**Crystals that contain tantalum: density and mean nearest-neighbour distance**

Listed are 12 crystals that contain tantalum with their density and mean nearest-neighbour distance, all computed at the PBEsol level in VASP.

| crystal | density (g/cm³) | mean nearest-neighbour distance (Å) |
|---|---|---|
| KTa3O8 (Pmmn) | 6.322 | 1.9336 |
| HfTaIr6 (Fm-3m) | 21.146 | 2.7589 |
| ScTaSn2 (Pmn2_1) | 9.081 | 2.8051 |
| TaNb5AsP5 (Cm) | 7.672 | 2.5233 |
| TaNbVC3 (Imm2) | 9.666 | 2.1517 |
| TaNbW2S8 (Pm) | 7.035 | 2.3789 |
| Ta3Nb (Fm-3m) | 14.972 | 2.8397 |
| Mg2TaFeO6 (Fm-3m) | 5.860 | 2.0135 |
| Ta2VC3 (C2/m) | 12.046 | 2.1519 |
| HfTa2NbMo4 (P4/mmm) | 12.721 | 2.7754 |
| TaAg3 (P4/mmm) | 12.215 | 2.7709 |
| Ta2Ru9W (P4/mmm) | 14.198 | 2.6984 |

Of these crystals, Ta3Nb has the largest mean nearest-neighbour distance, at 2.8397 Å, and KTa3O8 the smallest mean nearest-neighbour distance, at 1.9336 Å. As a rule, the density is higher where the mean nearest-neighbour distance is larger. The tendency fails for ScTaSn2 compared with Ta2Ru9W: mean nearest-neighbour distance 2.8051 Å against 2.6984 Å, yet density 9.081 g/cm³ against 14.198 g/cm³, so its density is lower despite its larger mean nearest-neighbour distance. With almost equal mean nearest-neighbour distance, 2.7589 Å for HfTaIr6 and 2.7709 Å for TaAg3, the two differ clearly in density: 21.146 g/cm³ against 12.215 g/cm³.